## Table of distance to the site's neighbours, substitution energy and density of states near the Fermi level for point defects in crystals that contain strontium

These are calculated values, not measured ones: distance to the site's neighbours, substitution energy and density of states near the Fermi level for 12 point defects in crystals that contain strontium, computed with PBE using the unnamed code.

| crystal | crystal structure | defect | mean distance to neighbours (Å) | substitution energy (eV) | DOS within 0.4 eV of the Fermi level (states/eV per atom) |
|---|---|---|---|---|---|
| Sr2HfRuO6 | C2/m | Ag-doped, cell of 40 atoms | 2.9078 | 5.78 | 0.263 |
| BaSrRu2O6 | Amm2 | N-doped, cell of 30 atoms | 1.7800 | 2.09 | 0.524 |
| SrCa2Cu3O6 | Cmmm | Cl-doped, cell of 24 atoms | 2.2149 | 1.69 | 0.173 |
| SrHg | CsCl type | Ag-doped, cell of 32 atoms | 3.4596 | 0.56 | 0.710 |
| SrPtAs | P6_3/mmc | Ge-doped, cell of 24 atoms | 2.4309 | 0.50 | 0.527 |
| BaSrSi4 | P-3m1 | In-doped, cell of 24 atoms | 2.5867 | 0.39 | 0.330 |
| BaSr | CsCl type | Eu-doped, cell of 32 atoms | 4.1455 | 0.12 | 1.619 |
| BaSrPd4As4 | C2/m | Si-doped, cell of 30 atoms | 2.4478 | −0.05 | 0.466 |
| SrAl2GaSi | P-3m1 | Sn-doped, cell of 40 atoms | 2.7601 | −0.06 | 0.318 |
| SrCu4As2 | R-3m | S-doped, cell of 28 atoms | 2.4347 | −0.18 | 0.234 |
| Sr3LaSi8 | R32 | As-doped, cell of 24 atoms | 2.5728 | −0.25 | 0.349 |
| SrCu2O3 | Pmmn | La-doped, cell of 48 atoms | 2.5763 | −1.75 | 0.321 |

Of all entries, Ag-doped Sr2HfRuO6 has the highest substitution energy (5.78 eV), while the substitution energy of La-doped SrCu2O3 is lowest (−1.75 eV). The distance to the site's neighbours does not follow the substitution energy in any clear way across these crystals. For the 4 crystals that contain oxygen, the mean substitution energy comes to 1.95 eV, compared with 0.13 eV for all other entries.